**Minimum direct gap and electron affinity across a set of films with (110) faces**

Each row of the table is one of 10 films with (110) faces, and the columns give the minimum direct gap and electron affinity. These values were obtained by calculation with r2SCAN in VASP. Before these calculations, the crystal structures had been relaxed with a different method, PBEsol.

| crystal | crystal structure | film | minimum direct gap (eV) | electron affinity (eV) |
|---|---|---|---|---|
| LiAsSe2(110) | C2/m | 10.8 Å | 0.7 | 4.6 |
| MgSiAs2(110) | I-42d | 8.4 Å | 1.1 | 4.3 |
| GaP(110) | zinc blende | 7.7 Å | 2.1 | 4.1 |
| Si3SO5(110) | – | 11 Å, S at the surface | 3.6 | 3.9 |
| AlP(110) | zinc blende | 3.9 Å | 2.8 | 3.7 |
| Pb2SeS(110) | P4/mmm | 12.0 Å | 1.3 | 3.2 |
| Si(110) | C2/m | 6.5 Å, H-capped | 2.6 | 3.0 |
| LiZnP(110) | – | 8 Å, Li at the surface | 2.0 | 2.6 |
| MgO(110) | rock salt | 7.4 Å | 2.5 | 2.3 |
| CaH2(110) | fluorite | 22.8 Å | 0.7 | 2.1 |

Knowing the electron affinity of a crystal in this table tells you little about its minimum direct gap. Of all the crystals listed, LiAsSe2(110) has the largest electron affinity and CaH2(110) the smallest electron affinity, with 4.6 eV and 2.1 eV.